We calculated the maximum gap near the Fermi level and maximum atomic spin moment of 8 point defects in crystals that contain sulfur with PBE+D3(BJ), using GPAW 26.7.0. The results are collected in the table.

```
crystal	crystal structure	defect	max. gap near the Fermi level (eV)	max. spin moment of an atom (μB)
WMo3Se2S6	P3m1	S vacancy (site 4 of 6), cell of 35 atoms	0.268	0.023
Sb2SeSI2	Pmn2_1	S-on-Sb antisite (3-fold site), cell of 24 atoms	0.459	0.202
GaS	R-3m	Pb-doped, cell of 28 atoms	0.506	0.131
WMoSeS3	Cm	Mo vacancy, cell of 35 atoms	0.645	0.004
Se2S7	P1	25% As	0.714	0.241
SbSI	Pnma	As-doped, cell of 24 atoms	1.044	0.132
SiS2	Ibam	As-doped, cell of 36 atoms	1.462	0.282
BiSBr	Pnma	Cd-doped, cell of 24 atoms	1.612	0.261
```

The maximum atomic spin moment ranges from 0.004 μB for the Mo vacancy in WMoSeS3 to 0.282 μB for As-doped SiS2. If one sorts the crystals by maximum atomic spin moment, the maximum gap near the Fermi level mostly increases along with it: a larger maximum atomic spin moment tends to come with a larger maximum gap near the Fermi level. The tendency does not hold for the S-on-Sb antisite in Sb2SeSI2 and the Mo vacancy in WMoSeS3. With 0.202 μB against 0.004 μB, the S-on-Sb antisite in Sb2SeSI2 has the larger maximum atomic spin moment, but with 0.459 eV against 0.645 eV, its maximum gap near the Fermi level is smaller. Although Pb-doped GaS and As-doped SbSI agree closely in maximum atomic spin moment (0.131 μB, 0.132 μB), they differ clearly in maximum gap near the Fermi level (0.506 eV, 1.044 eV).